**Crystals that contain arsenic: density of states near the Fermi level and maximum atomic spin moment**

We calculate the density of states near the Fermi level and maximum atomic spin moment of 6 crystals that contain arsenic with LDA, running PySCF, and collect the results in this table. Before these calculations, we relax all crystal structures with PBEsol. The calculations do not produce the mean atomic mass. We compute it from the formula.

\begin{tabular}{lrrrr}
\hline
crystal & structure & mean atomic mass (u) & DOS within 0.2 eV of the Fermi level (states/eV per atom) & max. spin moment of an atom (μB) \\
\hline
TmAs & rock salt & 121.9 & 5.77 & 1.6 \\
PrAs & rock salt & 107.9 & 7.24 & 2.2 \\
HoAs & rock salt & 119.9 & 7.10 & 3.8 \\
TbSnAs & P-6m2 & 117.5 & 2.74 & 6.5 \\
TbInAs & P-6m2 & 116.2 & 2.42 & 6.5 \\
EuRh2As2 & I4/mmm & 101.5 & 0.68 & 7.0 \\
\hline
\end{tabular}

- Crystals with a higher density of states near the Fermi level mostly have a smaller maximum atomic spin moment.
- The tendency does not hold for PrAs and TmAs. Although PrAs has a higher density of states near the Fermi level (7.24 states/eV per atom, against 5.77 states/eV per atom for TmAs), its maximum atomic spin moment of 2.2 μB is larger than the 1.6 μB of TmAs.
- The table's largest maximum atomic spin moment belongs to EuRh2As2 (7.0 μB), its smallest to TmAs (1.6 μB).